# Product of resistivity and mean free path, formation energy and lattice parameter a for crystals of space group P4/mmm

For 9 crystals of space group P4/mmm, the product of resistivity and mean free path, formation energy and lattice parameter a were calculated with LDA in VASP. The values are given below.

```
crystal  resistivity × mean free path (×10⁻¹⁶ Ω m²)  formation energy (eV/atom)   a (Å)
CuW                                            5.92                      0.3482  2.5939
NbMo                                           5.84                      0.2030  2.6312
CoW                                            7.49                     −0.0321  2.6200
TiCu                                           5.26                     −0.0698  2.6193
RhW                                            7.44                     −0.1897  2.7080
IrW                                            7.76                     −0.3024  2.7357
TiAl                                           8.40                     −0.4257  2.7678
TiAl2Ni                                       11.95                     −0.5885  2.8004
TiAl2Pt                                       20.57                     −0.7268  2.8775
```

Of all entries, the product of resistivity and mean free path is largest for TiAl2Pt, at 20.57 ×10⁻¹⁶ Ω m², and smallest for TiCu, at 5.26 ×10⁻¹⁶ Ω m². A larger lattice parameter a tends to go with a larger product of resistivity and mean free path, though not in every case. Against the tendency, the product of resistivity and mean free path of NbMo is smaller than that of CuW (5.84 ×10⁻¹⁶ Ω m² against 5.92 ×10⁻¹⁶ Ω m²), although NbMo has the larger lattice parameter a (2.6312 Å against 2.5939 Å). In the series CoW 7.49 ×10⁻¹⁶ Ω m², RhW 7.44 ×10⁻¹⁶ Ω m², IrW 7.76 ×10⁻¹⁶ Ω m², one element is replaced by the next one down its group, but the product of resistivity and mean free path does not change in one direction throughout. Mean product of resistivity and mean free path: 13.64 ×10⁻¹⁶ Ω m² for the 3 crystals that contain aluminium, 6.62 ×10⁻¹⁶ Ω m² for all others.